Listed here are 9 crystals with the bcc structure with their volume per atom and bulk modulus. The values were calculated with PBE, using CP2K 2026.2.

```
crystal,volume per atom (Å³),bulk modulus (GPa)
Ba,63.51,9
Na,37.78,8
Sb,27.78,59
Sc,24.87,54
Li,20.35,14
Ta,18.20,194
W,16.04,306
Mo,15.91,261
V,13.54,181
```

As a rule, though not without exceptions, the crystals whose volume per atom is larger have the lower bulk modulus. Compared with Li, Sb has the larger volume per atom (27.78 Å³ against 20.35 Å³) and yet the higher bulk modulus (59 GPa against 14 GPa). The volume per atom is largest for Ba and smallest for V, the two values being 63.51 Å³ and 13.54 Å³.

Densities from PBE are usually slightly too low, as the volumes it gives are a little larger than measured.